Calculations with PBE0 in VASP 6.6.1 supply the band gaps of 9 crystals that contain tin, and these values make up the table below. Before these calculations, the structures were relaxed with a different method, PBE. The mean atomic mass in the table is not a result of the calculations. It follows directly from the chemical formula.

\begin{tabular}{lrrr}
\hline
crystal & structure & mean atomic mass (u) & band gap (eV) \\
\hline
HfSiSn2O8 & P-1 & 47.7 & 4.7 \\
SnSiO4 & I4\_1md & 35.1 & 4.7 \\
Ba3Ti2SnO9 & Amm2 & 51.4 & 4.6 \\
SnO2 & P6\_222 & 50.2 & 4.3 \\
Ti2SnPb3O9 & Cm & 65.3 & 4.1 \\
TiPtSn & half-Heusler & 120.6 & 2.0 \\
Si5Sn3 & C2/c & 62.1 & 1.6 \\
ZrPdSn & half-Heusler & 105.5 & 1.3 \\
Ba6SnPbO2 & Fm-3m & 118.2 & 0.5 \\
\hline
\end{tabular}

In most cases, the crystals whose mean atomic mass is higher are those whose band gap is smaller. Consider, as a counterexample, TiPtSn and ZrPdSn. The mean atomic mass is 120.6 u for TiPtSn and 105.5 u for ZrPdSn, whereas the band gap is 2.0 eV and 1.3 eV, so the band gap of TiPtSn is larger despite its higher mean atomic mass. Grouping the table, we obtain a mean band gap of 3.8 eV for the 6 crystals that contain oxygen and of 1.6 eV for all others. These calculations say nothing about whether all of the crystals can be made. Some are purely hypothetical and exist only on paper.